For a first look at films that contain gold, the table shows the density of states near the Fermi level and work function of 8 of them, as calculated with PW91 in GPAW 26.7.0. Keep in mind that the structures were first relaxed with PBEsol, and only then were the values calculated with another method.

| crystal | crystal structure | film | DOS within 0.2 eV of the Fermi level (states/eV per atom) | work function (eV) |
|---|---|---|---|---|
| AlAu2(001) | I4/mmm | 8.7 Å | 0.305 | 4.48 |
| Hf2Au(001) | I4/mmm | 5.8 Å | 1.976 | 4.02 |
| AgAu2(010) | Immm | 8.2 Å | 0.303 | 4.68 |
| CdAuSn2(10-10) | – | 12 Å, Sn at the surface | 0.387 | 4.13 |
| Ag3Au(10-10) | – | 10 Å, Au at the surface | 0.270 | 4.87 |
| Cu3Au(111) | – | 11 Å, Cu at the surface | 0.365 | 4.92 |
| Ga3Au2Sb(111) | – | 14 Å, Sb at the surface | 0.353 | 4.32 |
| Ti2CuAu(110) | P4mm | 9.0 Å | 0.848 | 4.41 |

The density of states near the Fermi level runs from 0.270 states/eV per atom for Ag3Au(10-10) up to 1.976 states/eV per atom for Hf2Au(001). There is a tendency here: a higher density of states near the Fermi level usually goes along with a smaller work function. The trend is not followed by Cu3Au(111) and AlAu2(001). The density of states near the Fermi level of Cu3Au(111) is higher (0.365 states/eV per atom, against 0.305 states/eV per atom for AlAu2(001)), while the work function of Cu3Au(111), at 4.92 eV, is larger than the 4.48 eV of AlAu2(001).